## Crystals of space group Cmc2_1 that contain tellurium: band gap and formation energy

This table holds calculated band gap and formation energy for 12 crystals of space group Cmc2_1 that contain tellurium. The method was r2SCAN, and the program was GPAW 26.7.0. The mean atomic mass was not computed in these runs. It is set by the composition.

```
crystal,band gap (eV),mean atomic mass (u),formation energy (eV/atom)
MgZn2TeSe2,1.652,73.4,-0.945
Zn3Te2S,2.061,80.6,-0.686
MgZnCdTeSe2,1.640,81.3,-0.934
MgCd2TeSe2,1.150,89.1,-0.910
RbKTe3,0.807,101.5,-0.865
Cd3TeSe2,0.710,103.8,-0.679
Zn2CdTe3,1.579,104.3,-0.563
ZrGeTe4,0.583,112.4,-0.609
GeSnTe4,0.000,117.0,-0.065
HfGeTe4,0.614,126.9,-0.541
Cs2Te3,0.773,129.7,-0.920
Cd2HgTe3,0.671,134.7,-0.445
```

In most cases, where the formation energy is higher, the band gap is smaller. The trend fails for Zn3Te2S against Cs2Te3. Formation energy: -0.686 eV/atom and -0.920 eV/atom. Band gap: 2.061 eV and 0.773 eV. The band gap of Zn3Te2S is larger despite the higher formation energy.

Likewise, Zn2CdTe3 does not follow the tendency when set against RbKTe3. Its formation energy is -0.563 eV/atom, while RbKTe3 has -0.865 eV/atom. So Zn2CdTe3 has the higher formation energy. Its band gap of 1.579 eV is still larger than the 0.807 eV of RbKTe3. The formation energy hardly separates Zn3Te2S (-0.686 eV/atom) from Cd3TeSe2 (-0.679 eV/atom). The band gap does, at 2.061 eV and 0.710 eV.